I've put the elastic constant C13, elastic constant C33 and elastic constant C12 of 9 crystals of three elements into the table below. The figures come from optB88-vdW calculations run in SIESTA 5.4.2. The mean atomic mass isn't a calculated result, of course: it follows directly from the formula.

| crystal | structure | C13 (GPa) | C33 (GPa) | mean atomic mass (u) | C12 (GPa) |
|---|---|---|---|---|---|
| NaNbO2 | P6_3/mmc | 55.28 | 257 | 37.0 | 107.6 |
| SrCuO2 | P4/mmm | 43.02 | 169 | 45.8 | 116.9 |
| LiMgSb | P4/nmm | 20.90 | 65 | 51.0 | 24.8 |
| RbZnCl3 | P6_3/mmc | 9.34 | 58 | 51.4 | 15.7 |
| WMoO4 | P-6m2 | 21.77 | 81 | 57.3 | 178.1 |
| GaInS2 | R3m | 12.81 | 37 | 62.2 | 23.5 |
| CdAsSe3 | R-3 | 18.19 | 37 | 84.8 | 29.6 |
| In2SeS | R3m | 16.01 | 40 | 85.2 | 21.8 |
| TaPtSe4 | P-3m1 | 19.95 | 42 | 115.3 | 36.4 |

If you compare two crystals, the one with the higher elastic constant C12 usually has the higher elastic constant C13 as well. Take WMoO4 and NaNbO2, which do not fit: the elastic constant C12 of WMoO4 is higher (178.1 GPa, against 107.6 GPa for NaNbO2), whilst its elastic constant C13 is lower (21.77 GPa, against 55.28 GPa). The 3 crystals that contain oxygen have a mean elastic constant C12 of 134.2 GPa, compared with 25.3 GPa for the rest. The elastic constant C12 ranges from 15.7 GPa for RbZnCl3 up to 178.1 GPa for WMoO4.